Calculated distance to the site's neighbours and change in volume per atom of point defects in crystals that contain ruthenium

We calculated the distance to the site's neighbours and change in volume per atom of 18 point defects in crystals that contain ruthenium with PET-OMAD-S in UPET, and the table summarizes the results.

\begin{tabular}{lrrrr}
\hline
crystal & crystal structure & defect & mean distance to neighbours (Å) & change in volume (\%) \\
\hline
RuWO5 & Amm2 & 5\% N & 1.8295 & 0.216 \\
SrRuO3 & Cmcm & 8.33\% N & 1.8521 & 0.794 \\
LaRu2Si2 & I4/mmm & Au-doped, cell of 25 atoms & 2.5088 & 0.425 \\
RuAs2 & Pnnm & Sn-doped, cell of 24 atoms & 2.5997 & 1.725 \\
TiAlRu2 & Heusler & 25\% Nb & 2.6262 & 2.138 \\
TiRu & CsCl type & 25\% W & 2.6471 & 1.252 \\
Al2RhRu & P4/mmm & 12.5\% Au & 2.6514 & 0.816 \\
TiAl5Ru6 & Cmmm & Cd-doped, cell of 36 atoms & 2.6634 & 1.250 \\
Ru4AsP & P4mm & Sn-doped, cell of 24 atoms & 2.6748 & 1.874 \\
PtRu3 & Pmm2 & 12.5\% Zn & 2.6770 & -0.387 \\
CoRuSi2 & P4/mmm & As-doped, cell of 32 atoms & 2.7023 & 1.545 \\
Ru & hcp & 4.17\% Ag & 2.7043 & 0.807 \\
PdRuSi4 & R-3m & 6.25\% As & 2.7125 & 1.248 \\
Ta2RuW & P4/mmm & Mo-doped, cell of 32 atoms & 2.7402 & -0.384 \\
TiVRuC & P-3m1 & 12.5\% Ir & 2.7730 & 0.110 \\
NbAl2Ru & I-4m2 & 20\% Zr & 2.8226 & 1.281 \\
RuGe & P2\_13 & In-doped, cell of 32 atoms & 2.8322 & 1.231 \\
Zr3Ru2WSi3 & Amm2 & 11.1\% Hf & 2.8513 & -0.183 \\
\hline
\end{tabular}

The change in volume per atom is largest for TiAlRu2 with 25% Nb (2.138 %) and smallest for PtRu3 with 12.5% Zn (-0.387 %). The change in volume per atom and the distance to the site's neighbours do not appear to be related in any clear way for these crystals. If we separate out the 3 crystals that contain tungsten, their mean change in volume per atom comes to -0.117 %, against 1.074 % for the rest.